## Antimony-doped crystals: change in volume per atom, substitution energy and distance to the site's neighbours

The 10 antimony-doped crystals in the table are listed with their change in volume per atom, substitution energy and distance to the site's neighbours. These were obtained from calculations with PBE+D3(BJ) in VASP 6.6.1.

\begin{tabular}{lrrrrr}
\hline
crystal & crystal structure & defect & change in volume (\%) & substitution energy (eV) & mean distance to neighbours (Å) \\
\hline
Ga3InTeSe3 & P3m1 & Sb-doped, cell of 32 atoms & 0.687 & 2.02 & 2.820 \\
NbWSeS3 & P3m1 & Sb-doped, cell of 24 atoms & 3.902 & 4.29 & 2.638 \\
PtSnS4 & P-3m1 & Sb-doped, +2\% biaxial strain in the (0001) plane, cell of 24 atoms & -0.181 & 1.01 & 2.640 \\
TaNbSe2S2 & P-6m2 & Sb-doped, cell of 24 atoms & 3.329 & 3.83 & 2.644 \\
NbWTeS3 & P3m1 & Sb-doped, cell of 24 atoms & 2.909 & 3.27 & 2.481 \\
Pt4Te3Se3S2 & P3m1 & Sb-doped, cell of 36 atoms & -0.168 & -0.20 & 2.619 \\
MoTeSe & P6\_3mc & Sb-doped, +1\% biaxial strain in the (0001) plane, cell of 24 atoms & -1.096 & 1.64 & 2.715 \\
Mo2Se3S & P3m1 & Sb-doped, cell of 36 atoms & 1.016 & 2.29 & 2.727 \\
Se & P3\_121 & Sb-doped, cell of 27 atoms & -0.463 & 0.01 & 2.662 \\
Mo2TeS3 & P-6m2 & Sb-doped, cell of 36 atoms & -0.631 & 0.48 & 2.780 \\
\hline
\end{tabular}

A larger change in volume per atom generally goes with a higher substitution energy. Compare Sb-doped Pt4Te3Se3S2 with Sb-doped MoTeSe: the change in volume per atom is -0.168 % and -1.096 %, so Sb-doped Pt4Te3Se3S2 has the larger change in volume per atom. The substitution energy of Sb-doped Pt4Te3Se3S2 (-0.20 eV) is nevertheless lower than that of Sb-doped MoTeSe (1.64 eV). In the table, Sb-doped NbWSeS3 has the highest substitution energy, at 4.29 eV, and Sb-doped Pt4Te3Se3S2 has the lowest substitution energy, at -0.20 eV. Mean substitution energy: 3.80 eV for the 3 crystals that contain niobium, 1.04 eV for the rest.

Defect energies are for neutral defects, with atoms exchanged with the pure elements.